The density of states near the Fermi level, mean nearest-neighbour distance, work function and surface energy of 11 films with (110) faces that contain silicon follow. They were calculated with VASP, using PBE.

\begin{tabular}{lrrrrrr}
\hline
crystal & crystal structure & film & DOS within 0.2 eV of the Fermi level (states/eV per atom) & mean nearest-neighbour distance (Å) & work function (eV) & surface energy (J/m²) \\
\hline
CoNiSi2(110) & Pmm2 & 6.6 Å & 0.6 & 2.312 & 4.8 & 1.3 \\
Ni2RuSi6(110) & Immm & 6.3 Å & 0.3 & 2.340 & 5.0 & 1.1 \\
Ni2SiGe(110) & Pmm2 & 4.6 Å & 0.4 & 2.349 & 4.7 & 0.8 \\
CrFeCoSi(110) & F-43m & 4.0 Å & 1.1 & 2.360 & 4.6 & 2.3 \\
PdPtSi(110) & half-Heusler & 10.1 Å & 0.4 & 2.446 & 5.0 & 1.2 \\
ZrTiSi4(110) & F222 & 4.3 Å & 0.5 & 2.477 & 3.6 & 1.7 \\
TiMoSi4(110) & F222 & 8.2 Å & 0.5 & 2.490 & 4.2 & 2.3 \\
TiSi(110) & rock salt & 5.4 Å & 0.8 & 2.504 & 4.5 & 1.9 \\
WMoSi3Ge(110) & P4mm & 6.9 Å & 0.7 & 2.546 & 4.3 & 2.0 \\
TiWSi4(110) & F222 & 4.1 Å & 0.6 & 2.561 & 4.2 & 1.9 \\
MoSiGe(110) & I4mm & 9.3 Å & 0.6 & 2.571 & 4.2 & 1.9 \\
\hline
\end{tabular}

Crystals that contain nickel: 3 entries, mean surface energy 1.1 J/m². All others: mean surface energy 1.9 J/m². As a rule, the density of states near the Fermi level is higher where the surface energy is higher. The rule is not strict. An exception: TiMoSi4(110) has a higher surface energy than TiSi(110) (2.3 J/m² against 1.9 J/m²). Its density of states near the Fermi level is lower all the same (0.5 states/eV per atom against 0.8 states/eV per atom).